### Crystals of three elements, calculated formation energy and density

The formation energy and density given here for 10 crystals of three elements were calculated, with PBE as the method and VASP as the code.

\begin{tabular}{lrr}
\hline
crystal & formation energy (eV/atom) & density (g/cm³) \\
\hline
NiCu4Ag (Cm) & 0.0812 & 9.130 \\
GaInN2 (Pm) & -0.1246 & 6.367 \\
Nb3V3Ru2 (R3m) & -0.2039 & 8.661 \\
Zr6BiSb (P-6m2) & -0.2886 & 8.046 \\
ZnGeSe2 (R-3m) & -0.3069 & 5.832 \\
AlGa5P6 (Cm) & -0.4556 & 3.726 \\
Ba2AgSb (Heusler) & -0.7478 & 5.754 \\
Hg2MoO4 (I4/mmm) & -0.9719 & 8.716 \\
HfMoP (P-62m) & -0.9736 & 10.741 \\
Zr2TiN3 (P-3m1) & -1.7154 & 6.665 \\
\hline
\end{tabular}

HfMoP has the highest density in the table, 10.741 g/cm³, and AlGa5P6 the lowest, 3.726 g/cm³. In this table, the density and the formation energy show no clear relation. With 8.661 g/cm³ and 8.716 g/cm³, Nb3V3Ru2 and Hg2MoO4 are nearly equal in density, yet the formation energy is -0.2039 eV/atom for Nb3V3Ru2 and -0.9719 eV/atom for Hg2MoO4.